Here we look at 11 crystals that contain cadmium. Their band gap, formation energy and density of states near the Fermi level were calculated with PBEsol in VASP and are given in the table. Unlike the other columns, the mean atomic mass is not calculated here but taken from the formula.

| crystal | structure | band gap (eV) | mean atomic mass (u) | formation energy (eV/atom) | DOS within 0.2 eV of the Fermi level (states/eV per atom) |
|---|---|---|---|---|---|
| Cd2SiSnO6 | Fm-3m | 0.0 | 46.8 | -1.5574 | 0.0 |
| CdSnSb2 | R3m | 0.0 | 118.7 | 0.0446 | 0.2 |
| CdGeP2 | R3m | 0.0 | 61.7 | 0.0546 | 0.3 |
| Cd5Se4S | Immm | 0.0 | 91.0 | -0.4755 | 0.3 |
| CdAg2Pb | Heusler | 0.0 | 133.8 | 0.0968 | 0.3 |
| In2Cd3Pt3 | Pmm2 | 0.0 | 144.0 | -0.1937 | 0.3 |
| BaCdPt | P-6m2 | 0.0 | 148.3 | -0.5151 | 0.4 |
| Mg3Cd | Cu3Au type | 0.0 | 46.3 | -0.0697 | 0.4 |
| Ca3CdPt3Pb | R-3m | 0.0 | 128.1 | -0.2332 | 0.4 |
| Sr2CdPt2 | Immm | 0.0 | 135.6 | -0.6958 | 0.4 |
| CdSnAsN | R3m | 0.0 | 80.0 | 0.3284 | 0.5 |

The formation energy spans from -1.5574 eV/atom for Cd2SiSnO6 to 0.3284 eV/atom for CdSnAsN. The formation energy does not follow the mean atomic mass in any obvious direction for this set. Compare CdAg2Pb and Sr2CdPt2. Their mean atomic masses are close, at 133.8 u and 135.6 u, while the formation energy is 0.0968 eV/atom for CdAg2Pb and -0.6958 eV/atom for Sr2CdPt2.

Calculations of this kind do not show whether all of these crystals can actually be made, and some of them exist only on paper.